This section collects density and volume per atom for 14 crystals with the fcc structure. All values are my own RPBE results from VASP.

```
crystal  density (g/cm³)  volume per atom (Å³)
Au                  17.7                  18.5
Hf                  12.8                  23.1
Rh                  11.9                  14.3
Pb                  10.4                  33.1
Co                   9.3                  10.6
Ni                   8.7                  11.2
Ce                   8.2                  28.4
Nb                   8.1                  19.1
Zn                   6.8                  15.9
As                   6.3                  19.7
Ge                   6.0                  20.1
Ti                   4.4                  17.9
Be                   1.8                   8.1
Ca                   1.5                  44.5
```

I see no clear relation between volume per atom and density in this table. All densities here are the mean atomic mass in u divided by the volume per atom in Å³, multiplied by 1.6605 to obtain g/cm³. The density is highest for Au and lowest for Ca.